The table gives net spin moment per atom and density of states near the Fermi level of 19 crystals that contain iron. These are calculated values, obtained with PBEsol in VASP.

\begin{tabular}{lrr}
\hline
crystal & net moment per atom (μB) & DOS within 0.2 eV of the Fermi level (states/eV per atom) \\
\hline
Fe3Ni (Fm-3m) & 2.110 & 1.2 \\
MnFe2Pd3 (Pmmm) & 1.767 & 0.6 \\
Fe3CoPt2 (P3m1) & 1.727 & 1.1 \\
Fe2PdPt (P3m1) & 1.563 & 1.0 \\
FeRu (Cmmm) & 1.501 & 1.3 \\
MnFe3Ni4 (P2/m) & 1.480 & 0.9 \\
Fe6Ge2B (P-62m) & 1.388 & 0.6 \\
FeCoPt2 (R3m) & 1.264 & 1.2 \\
FeNiPd (Imm2) & 1.247 & 0.7 \\
VMn2FeO6 (P4/mmm) & 1.243 & 0.3 \\
AlFe2Rh (P4/mmm) & 1.106 & 0.8 \\
Fe3Cu5 (P4mm) & 0.948 & 0.7 \\
Fe3Ag3Sb2 (P4mm) & 0.863 & 0.5 \\
FeNi7 (Cmmm) & 0.860 & 1.3 \\
MnFe2CoB2 (Cm) & 0.830 & 0.7 \\
Fe2SiGe (P2\_1) & 0.446 & 1.0 \\
MnFe2 (CdI2 type) & 0.413 & 1.5 \\
Fe3Mo (P6\_3/mmc) & 0.270 & 1.2 \\
FeNiP4 (P2/m) & 0.091 & 0.2 \\
\hline
\end{tabular}

MnFe2 has the highest density of states near the Fermi level in the table, at 1.5 states/eV per atom. FeNiP4 has the lowest, at 0.2 states/eV per atom. There is no clear trend between the density of states near the Fermi level and the net spin moment per atom here.